## Hafnium-doped crystals compared by substitution energy and gap between filled and empty levels

The table lists substitution energy and gap between filled and empty levels for 7 hafnium-doped crystals, calculated with r2SCAN+D3(BJ) in the unnamed plane-wave code.

| crystal | crystal structure | defect | substitution energy (eV) | gap between filled and empty levels (eV) |
|---|---|---|---|---|
| MoSe2 | P6_3/mmc | Hf-doped, cell of 24 atoms | -0.592 | 0.0 |
| YCuO2 | R-3m | Hf-doped, cell of 28 atoms | 2.034 | 0.0 |
| Ba3Nb2O8 | R-3m | Hf-doped, cell of 26 atoms | 2.094 | 0.0 |
| TiS2 | CdI2 type | Hf-doped, cell of 27 atoms | -0.717 | 0.2 |
| Cu2ZnSnSe4 | I-42m | Hf-doped, cell of 40 atoms | -2.167 | 0.3 |
| CaTa4O11 | P6_322 | Hf-doped, cell of 32 atoms | 1.099 | 0.5 |
| SnS2 | R-3m | Hf-doped, cell of 36 atoms | -3.296 | 1.1 |

On the whole, the gap between filled and empty levels is smaller for crystals whose substitution energy is higher. Not every pair fits. Although the substitution energy of Hf-doped CaTa4O11 is higher than that of Hf-doped TiS2 (1.099 eV, -0.717 eV), its gap between filled and empty levels, 0.5 eV, is larger than the 0.2 eV of Hf-doped TiS2. The substitution energy ranges from -3.296 eV for Hf-doped SnS2 to 2.094 eV for Hf-doped Ba3Nb2O8. Mean substitution energy: 1.742 eV for the 3 crystals that contain oxygen, -1.693 eV for the remaining ones.

Only neutral defects are considered, and the atoms removed or added are exchanged with the pure elements.